Distance to the site's neighbours and substitution energy of point defects in crystals that contain vanadium

We list below the distance to the site's neighbours and substitution energy of 11 point defects in crystals that contain vanadium. None of these numbers is measured: all come from rev-vdW-DF2 calculations run in VASP 6.6.1.

```
crystal,crystal structure,defect,mean distance to neighbours (Å),substitution energy (eV)
VSnSe2S2,P-3m1,"Al-doped, cell of 24 atoms",2.4328,-1.541
VS2,P6_3/mmc,"Ta-doped, cell of 24 atoms",2.4305,-0.323
NbVSe2S2,P3m1,"Br-doped, cell of 24 atoms",2.7325,-0.268
VMoTe3Se,P3m1,"Br-doped, cell of 24 atoms",2.6008,-0.202
VCoTe4,P-6m2,"Mo-doped, cell of 24 atoms",2.7284,0.273
HfVS4,P-3m1,"Cr-doped, cell of 24 atoms",2.3980,0.863
HfVTe4,P2/m,"Fe-doped, cell of 24 atoms",2.6671,1.098
VWSe2S2,P3m1,"N-doped, cell of 24 atoms",2.0093,1.552
VSbSe4,P-6m2,"Sn-doped, +2% biaxial strain in the (0001) plane, cell of 24 atoms",2.7508,2.162
VWTe2S2,P-6m2,"Sb-doped, cell of 24 atoms",2.6445,2.954
VMoS4,P-6m2,"Sb-doped, cell of 24 atoms",2.5536,4.455
```

The distance to the site's neighbours is largest for Sn-doped VSbSe4, at 2.7508 Å, and smallest for N-doped VWSe2S2, at 2.0093 Å. In this table, the substitution energy and the distance to the site's neighbours show no clear relation to each other. The energies below are for neutral defects, with atoms exchanged with the pure elements.